Computed formation energy and volume per atom of crystals of two elements

This entry records formation energy and volume per atom of 15 crystals of two elements. The values were calculated with MACE-MPA-0, using MACE.

| crystal | structure | formation energy (eV/atom) | volume per atom (Å³) |
|---|---|---|---|
| TaPt | CsCl type | -0.32 | 17.076 |
| AgMo | P2_1/m | 0.41 | 16.875 |
| TaMo2 | Fmmm | -0.10 | 16.495 |
| Ga3Co | P4_2/mnm | -0.28 | 15.654 |
| Hf2N | rutile | -1.29 | 15.504 |
| GaMo3 | Pm-3n | -0.17 | 15.359 |
| Rh3Mo2 | P-3m1 | 0.09 | 14.774 |
| PtIr3 | Pmmn | 0.04 | 14.584 |
| LiZn3 | P6_3/mmc | -0.17 | 14.496 |
| Fe3Pd5 | Pm | -0.04 | 14.457 |
| PdRh3 | Imm2 | 0.11 | 14.390 |
| Fe3Cu5 | P4mm | 0.10 | 12.022 |
| NiCu | CsCl type | 0.09 | 11.473 |
| ZnBe | R-3m | 0.10 | 10.845 |
| TiO | rock salt | -2.51 | 9.661 |

In formation energy, the table spanned -2.51 eV/atom (TiO) to 0.41 eV/atom (AgMo). The data gave no sign of a clear link between volume per atom and formation energy.